# Crystals that contain sulfur: lattice thermal conductivity at 300 K, Poisson's ratio, density and formation energy

This table holds calculated lattice thermal conductivity at 300 K, Poisson's ratio, density and formation energy for 6 crystals that contain sulfur. The calculations used PET-MAD-S 1.6 as implemented in UPET.

```
crystal	lattice thermal conductivity at 300 K (W/(m K))	Poisson's ratio	density (g/cm³)	formation energy (eV/atom)
ZnBeS2 (P3m1)	29.20	0.2701	3.38	-1.0919
MgZn4S5 (I-4m2)	19.49	0.3130	3.67	-1.1490
MgZn2SeS2 (I-4m2)	14.87	0.3115	3.82	-1.1789
Zn3Cd2SeS4 (I-4m2)	4.60	0.3430	4.67	-0.9058
BeHgS2 (P3m1)	3.78	0.3117	5.79	-0.6017
CdHgSeS (Pmm2)	0.77	0.3764	6.40	-0.5123
```

A higher Poisson's ratio mostly goes with a lower lattice thermal conductivity at 300 K in this table. MgZn4S5 has a higher Poisson's ratio than MgZn2SeS2 (0.3130 against 0.3115). Its lattice thermal conductivity at 300 K is nevertheless higher: 19.49 W/(m K) against 14.87 W/(m K). Mean Poisson's ratio: 0.3436 for the 3 crystals that contain selenium, 0.2983 for the rest.

Calculations of this kind say nothing about synthesis. Some of the crystals listed exist only on paper.